Band gaps of crystals that contain caesium

This table gives calculated band gaps for 15 crystals that contain caesium. The calculations used G0W0@PBE and were run in VASP 6.6.1. The crystal structures were relaxed beforehand with PBEsol. The mean atomic mass comes straight from the formula, not from the calculations.

```
crystal      structure  mean atomic mass (u)  band gap (eV)
Cs2LiAgCl4        P4mm                 65.30          4.682
CsGeBr3            R3m                 89.05          1.049
Cs2SnBr4Cl2     I4/mmm                 86.12          3.600
Cs2TaNbO6        Fm-3m                 63.57          2.275
CsRbSnCl6        F-43m                 61.09          5.083
CsSrBr3             Cm                 92.05          6.596
CsTlGe2Cl6      P4/mmm                 69.53          1.113
CsAgF2          P4/mmm                 69.69          3.493
CsRbBr2          P-3m1                 94.55          6.843
Cs2LiAlH6        Fm-3m                 30.58          4.101
Cs2ZrF6          P-3m1                 52.34         10.954
CsRbF2          P4/mmm                 64.09          8.282
Cs2SeBr6         Fm-3m                 91.58          3.143
Cs2BrCl           R-3m                 95.29          7.117
CsSnI2Br        P4/mmm                117.06          0.756
```

Knowing the mean atomic mass of a crystal in this table says little about its band gap. Of all entries, Cs2ZrF6 has the largest band gap (10.954 eV) and CsSnI2Br the smallest band gap (0.756 eV). Cs2TaNbO6 and CsRbF2 have nearly the same mean atomic mass (63.57 u and 64.09 u) but clearly different band gap (2.275 eV and 8.282 eV). Keep in mind that some of these crystals have only been described on paper. The calculations do not tell us whether all of them can be made.